For 9 crystals that contain titanium, the Poisson's ratio, Debye temperature and Young's modulus were calculated with HSE06, using the unnamed plane-wave code, and the results are collected in the following table. Unlike the other columns, the mean atomic mass is obtained from the formula alone and was not calculated.

```
crystal                Poisson's ratio  mean atomic mass (u)  elastic Debye temperature (K)  Young's modulus (GPa)
TiO2 (Fd-3m)                      0.41                    27                            379                  54.65
Ti3GeN4O2 (P1)                    0.34                    30                            449                  97.56
TiAlAg2 (P4/mmm)                  0.32                    73                            316                 111.76
TiGe3N4O2 (P1)                    0.25                    35                            496                 135.69
TiAl5Rh (P4/mmm)                  0.26                    41                            544                 183.17
TiAl10W (P312)                    0.23                    42                            546                 187.18
TiPtGe (half-Heusler)             0.32                   105                            345                 190.68
TiAlCu2 (P4/mmm)                  0.24                    50                            494                 194.42
Ti2NiPtGe2 (P-4m2)                0.29                    82                            406                 209.90
```

On the whole, a higher Poisson's ratio is accompanied by a lower Debye temperature, though some exceptions occur. If TiO2 is compared with TiAlAg2, the tendency is seen to be reversed. The Poisson's ratio of TiO2 (0.41) is higher than that of TiAlAg2 (0.32), whereas its Debye temperature (379 K) is higher than that of TiAlAg2 (316 K).

Another case of this kind is found when TiAl5Rh is compared with TiAlCu2. The higher Poisson's ratio belongs to TiAl5Rh (0.26 versus 0.24), but a Debye temperature of 544 K is obtained for it, which is higher than the 494 K of TiAlCu2. Of the crystals listed, TiAl10W has the highest Debye temperature (546 K), while TiAlAg2 has the lowest Debye temperature (316 K).

It should be kept in mind that such calculations cannot establish whether every crystal listed can be made. Some are known only on paper.